For 11 crystals that contain sulfur, the density and mean nearest-neighbour distance shown below come from calculations with PET-MAD-S 1.6, run in UPET 0.3.1. Of all the numbers in the table, only the mean atomic mass is fixed by the formula instead of calculated.

| crystal | structure | density (g/cm³) | mean atomic mass (u) | mean nearest-neighbour distance (Å) |
|---|---|---|---|---|
| Hg5Te2Se2S | R3m | 7.686 | 145 | 2.680 |
| Hg3TeS2 | P3m1 | 7.553 | 132 | 2.602 |
| ZnHg2S3 | Imm2 | 6.570 | 94 | 2.412 |
| HgPb3S4 | P-43m | 5.966 | 119 | 2.684 |
| ZnCd2Te2S | P3m1 | 5.411 | 96 | 2.607 |
| Cs2HgS2 | Pbam | 4.705 | 106 | 2.826 |
| NiS2 | Pa-3 | 4.630 | 41 | 2.169 |
| Zn8Cd2TeSeS8 | Pm | 4.604 | 61 | 2.371 |
| ZrTiS4 | Pc | 3.925 | 45 | 2.454 |
| GeSeS | C2 | 3.886 | 61 | 2.289 |
| ZrMoS5 | I4mm | 2.345 | 50 | 2.289 |

Looking at mean nearest-neighbour distance alone, Cs2HgS2 leads with 2.826 Å, and NiS2 trails with 2.169 Å. Where the mean nearest-neighbour distance is larger, the mean atomic mass is mostly higher too. Not every pair fits. With a mean nearest-neighbour distance of 2.454 Å, ZrTiS4 is ahead of GeSeS at 2.289 Å, but its mean atomic mass of 45 u is lower than the 61 u of GeSeS.